# Point defects in crystals that contain cobalt, computed change in volume per atom, distance to the site's neighbours and density of states near the Fermi level

This entry records calculated change in volume per atom, distance to the site's neighbours and density of states near the Fermi level for 8 point defects in crystals that contain cobalt. All values were obtained with HSEsol as implemented in the unnamed plane-wave code.

| crystal | crystal structure | defect | change in volume (%) | mean distance to neighbours (Å) | DOS within 0.4 eV of the Fermi level (states/eV per atom) |
|---|---|---|---|---|---|
| CoPtO2 | R-3m | In-doped, cell of 28 atoms | 4.22 | 2.07 | 0.1 |
| FeCo2Si | Heusler | Cu-doped, cell of 32 atoms | 0.39 | 2.43 | 0.2 |
| CoSi2 | fluorite | Cr-doped, cell of 24 atoms | 1.17 | 2.42 | 0.2 |
| AlCo2Si2 | P-3m1 | Mn-doped, cell of 30 atoms | 0.57 | 2.43 | 0.3 |
| CoSn2 | I4/mcm | Fe-doped, cell of 24 atoms | 0.03 | 2.67 | 0.3 |
| Hf4Co7Ge6 | Im-3m | Ir-doped, cell of 34 atoms | 0.99 | 2.52 | 0.3 |
| V3Co | Pm-3n | Pt-doped, cell of 32 atoms | 1.57 | 2.61 | 0.6 |
| ScZr3Co8 | R3m | Lu-doped, cell of 48 atoms | 0.47 | 2.85 | 0.8 |

The highest density of states near the Fermi level in the table belongs to Lu-doped ScZr3Co8, at 0.8 states/eV per atom. The lowest belongs to In-doped CoPtO2, at 0.1 states/eV per atom. A larger distance to the site's neighbours generally goes together with a higher density of states near the Fermi level in this table. The tendency does not hold for Fe-doped CoSn2 and Pt-doped V3Co. Although the distance to the site's neighbours of Fe-doped CoSn2 is larger (2.67 Å, compared with 2.61 Å), its density of states near the Fermi level of 0.3 states/eV per atom is lower than the 0.6 states/eV per atom of Pt-doped V3Co.